For 12 crystals of space group P-43m we calculated the band gap and formation energy with PBEsol+D3(BJ) in SIESTA 5.4.2. The values are set out in the following table.

| crystal | band gap (eV) | formation energy (eV/atom) |
|---|---|---|
| In3BP4 | 0.51 | −0.029 |
| AlGa3P4 | 1.49 | −0.393 |
| Zn4Te3Se | 1.25 | −0.215 |
| Li4SO | 2.71 | −1.414 |
| Si3SnC4 | 1.66 | 0.057 |
| Al3GaP4 | 1.46 | −0.465 |
| Na7LiO4 | 2.37 | −1.440 |
| Ga3AlAs4 | 0.97 | −0.308 |
| Na5Li3O4 | 2.88 | −1.524 |
| GaAl3As4 | 1.19 | −0.358 |
| GaIn3P4 | 0.98 | −0.179 |
| Na5Li3Te4 | 2.57 | −0.927 |

On the whole, crystals with a larger band gap have a lower formation energy. Si3SnC4 and Ga3AlAs4 are an exception: the band gap of Si3SnC4 is larger (1.66 eV against 0.97 eV), but its formation energy of 0.057 eV/atom is higher than that of Ga3AlAs4 (−0.308 eV/atom). Si3SnC4 shows the highest formation energy in the table, at 0.057 eV/atom, whilst Na5Li3O4 shows the lowest, at −1.524 eV/atom. The 3 crystals that contain oxygen have a mean formation energy of −1.459 eV/atom, against −0.313 eV/atom for the remainder.